Crystals that contain silicon: volume per atom, density and formation energy

Here you find calculated volume per atom, density and formation energy for 11 crystals that contain silicon. The method is PBEsol, and the program is VASP. The mean atomic mass is not a calculated result. It follows from the formula.

```json
[
  {"crystal": "Sc2Si2O7", "structure": "C2/m", "volume per atom (Å³)": 11.5, "mean atomic mass (u)": 23.5, "density (g/cm³)": 3.39, "formation energy (eV/atom)": -3.27},
  {"crystal": "TiCoNiSi6", "structure": "P3m1", "volume per atom (Å³)": 13.9, "mean atomic mass (u)": 37.1, "density (g/cm³)": 4.45, "formation energy (eV/atom)": -0.48},
  {"crystal": "Co3NiSi8", "structure": "C2/m", "volume per atom (Å³)": 12.6, "mean atomic mass (u)": 38.3, "density (g/cm³)": 5.07, "formation energy (eV/atom)": -0.58},
  {"crystal": "ZrHf2Si3O12", "structure": "P1", "volume per atom (Å³)": 16.6, "mean atomic mass (u)": 40.2, "density (g/cm³)": 4.02, "formation energy (eV/atom)": -3.09},
  {"crystal": "ZrTi2Si2", "structure": "I4/mmm", "volume per atom (Å³)": 16.3, "mean atomic mass (u)": 48.6, "density (g/cm³)": 4.96, "formation energy (eV/atom)": -0.74},
  {"crystal": "ZrNiSi2", "structure": "Pmn2_1", "volume per atom (Å³)": 14.1, "mean atomic mass (u)": 51.5, "density (g/cm³)": 6.09, "formation energy (eV/atom)": -0.73},
  {"crystal": "Ti2Ni2SiGe", "structure": "P2_1/m", "volume per atom (Å³)": 13.2, "mean atomic mass (u)": 52.3, "density (g/cm³)": 6.60, "formation energy (eV/atom)": -0.83},
  {"crystal": "Ti2NbSi2Ge", "structure": "P2/m", "volume per atom (Å³)": 15.2, "mean atomic mass (u)": 52.9, "density (g/cm³)": 5.80, "formation energy (eV/atom)": -0.52},
  {"crystal": "ZrSi3Ge4", "structure": "Pmm2", "volume per atom (Å³)": 23.0, "mean atomic mass (u)": 58.2, "density (g/cm³)": 4.20, "formation energy (eV/atom)": 0.21},
  {"crystal": "Ru2SiGe", "structure": "Pmc2_1", "volume per atom (Å³)": 13.9, "mean atomic mass (u)": 75.7, "density (g/cm³)": 9.05, "formation energy (eV/atom)": -0.41},
  {"crystal": "Ni3PtSiGe3", "structure": "Pm", "volume per atom (Å³)": 13.6, "mean atomic mass (u)": 77.1, "density (g/cm³)": 9.41, "formation energy (eV/atom)": -0.45}
]
```

Crystals with a higher formation energy tend to have a higher mean atomic mass as well. Compare TiCoNiSi6 (formation energy −0.48 eV/atom, mean atomic mass 37.1 u) with Ti2Ni2SiGe (formation energy −0.83 eV/atom, mean atomic mass 52.3 u). TiCoNiSi6 has the higher formation energy, yet the lower mean atomic mass. 5 crystals in the table contain germanium. Their mean formation energy is −0.40 eV/atom. For the others, the mean is −1.48 eV/atom.